The table lists the band gap, reflectance at 589 nm and refractive index at 193 nm of 6 crystals of two elements, as calculated with LDA in Elk 10.4.9. All structures had been relaxed with r2SCAN+rVV10 before the values were calculated.

| crystal | structure | band gap (eV) | reflectance at 589 nm (%) | refractive index at 193 nm |
|---|---|---|---|---|
| Se2C | Cmce | 1.76 | 32.97 | 1.524 |
| SnS | Cmcm | 0.15 | 56.35 | 1.045 |
| PbS | Cmcm | 0.96 | 47.37 | 0.859 |
| Se2C | CdI2 type | 0.00 | 58.02 | 0.501 |
| Sn2O3 | R-3 | 2.38 | 18.51 | 1.906 |
| PbO | Pbcm | 1.97 | 28.07 | 1.733 |

Reversing the order by band gap gives exactly the order by reflectance at 589 nm, for every crystal listed. The reflectance at 589 nm ranges from 18.51 % for Sn2O3 to 58.02 % for Se2C (CdI2 type).